Crystals of space group P3m1 that contain oxygen: formation energy and maximum atomic spin moment

Calculated with PBEsol in Quantum ESPRESSO: formation energy and maximum atomic spin moment for 10 crystals of space group P3m1 that contain oxygen.

| crystal | formation energy (eV/atom) | max. spin moment of an atom (μB) |
|---|---|---|
| BeCu3O4 | −0.96 | 0.28 |
| Zn5CuO6 | −1.28 | 0.29 |
| ZnCd2CuO4 | −0.91 | 0.35 |
| MgCo3O4 | −1.11 | 2.37 |
| Mg5CoO6 | −2.32 | 2.38 |
| Zn5CoO6 | −1.32 | 2.39 |
| Cd5CoO6 | −0.90 | 2.41 |
| MnZnCd2O4 | −1.15 | 3.73 |
| MnCdO2 | −1.10 | 3.79 |
| MnZnO2 | −1.33 | 3.85 |

Of all entries, MnZnO2 has the largest maximum atomic spin moment, 3.85 μB, and BeCu3O4 the smallest maximum atomic spin moment, 0.28 μB. No clear relation between formation energy and maximum atomic spin moment shows in this table. Formation energy is almost the same for ZnCd2CuO4 and Cd5CoO6, −0.91 eV/atom and −0.90 eV/atom, while maximum atomic spin moment differs clearly: 0.35 μB against 2.41 μB.